# Computed band gaps for crystals of three elements

Calculations with HSE06+D3(BJ) in the unnamed code supply the band gaps of 20 crystals of three elements, which the following table sets side by side. All calculations start from crystal structures that PBE has already relaxed. The mean atomic mass does not come from the calculations. It follows directly from the chemical formula.

```
crystal   structure  mean atomic mass (u)  band gap (eV)
In6BiSb       P-6m2                   127           0.00
In2SbP         P3m1                    96           0.00
AlInAs2       P-4m2                    73           1.25
BaSnS3     P6_3/mmc                    70           1.32
BaZrS3     P6_3/mmc                    65           0.68
TiTaN2        P-6m2                    64           0.00
CdZnS2          R3m                    60           2.36
SnSO         P4/nmm                    56           0.00
Hf2Si3C5       P3m1                    50           1.66
Na4LiBr5     I4/mmm                    50           5.26
Al3As2P        P3m1                    44           2.08
Al2Ga3P5        R3m                    42           2.30
GaCuO2     P6_3/mmc                    41           2.22
NaNbO3          R-3                    33           5.61
Si4SnC5        P3m1                    29           1.39
Mg4As2O9      P-3c1                    26           4.90
TiSiC2           Cm                    25           1.70
ScAlN2         R-3m                    25           1.62
TiSiO4         Pmma                    23           4.92
Na4LiH5      I4/mmm                    10           4.68
```

The table shows an opposing tendency: a higher mean atomic mass usually goes with a smaller band gap. Compare Na4LiBr5 with TiSiC2. The mean atomic mass is higher for Na4LiBr5, 50 u against 25 u, and still the band gap of Na4LiBr5 is larger: 5.26 eV against 1.70 eV. Among the crystals, 3 contain sodium. Their mean band gap is 5.18 eV, against 1.67 eV for all the others.